**Change in volume per atom, distance to the site's neighbours and maximum gap near the Fermi level for point defects in crystals that contain carbon**

The table lists the change in volume per atom, distance to the site's neighbours and maximum gap near the Fermi level of 12 point defects in crystals that contain carbon. All values were calculated with LDA in CP2K 2026.2.

```
crystal  crystal structure                                           defect  change in volume (%)  mean distance to neighbours (Å)  max. gap near the Fermi level (eV)
ZnGeSeC         I2_12_12_1  12.5% Ga, +3% biaxial strain in the (100) plane                -0.079                             1.99                               0.234
SiPbC2                P3m1                       Al-doped, cell of 48 atoms                 0.229                             2.06                               0.769
Si2GeC3               P3m1                       Ga-doped, cell of 24 atoms                 1.166                             2.02                               0.569
HgCN2               P2_1/c                       Cd-doped, cell of 32 atoms                -1.880                             2.22                               1.758
Si7SnC8                 Cm                                          12.5% N                -0.626                             1.94                               1.315
Si2GeC               I-42d                        P-doped, cell of 32 atoms                -1.136                             2.31                               0.284
Si7GeC8                R3m                                          12.5% N                -0.789                             1.90                               0.650
Si7Ge6C                 R3                       Ga-doped, cell of 28 atoms                 0.420                             2.38                               0.384
Si4SnC5                R3m                        P-doped, cell of 40 atoms                 2.870                             2.17                               0.246
SiC            zinc blende                       Sb-doped, cell of 32 atoms                 2.704                             2.06                               1.358
LaCO                  C2/m                        Y-doped, cell of 24 atoms                -2.517                             2.28                               2.759
GeSiC2               P-6m2                        N-doped, cell of 36 atoms                -1.741                             1.80                               1.278
```

The distance to the site's neighbours is largest for Ga-doped Si7Ge6C and smallest for N-doped GeSiC2. The two values are 2.38 Å and 1.80 Å. Sorting by maximum gap near the Fermi level does not sort the distance to the site's neighbours in any clear way.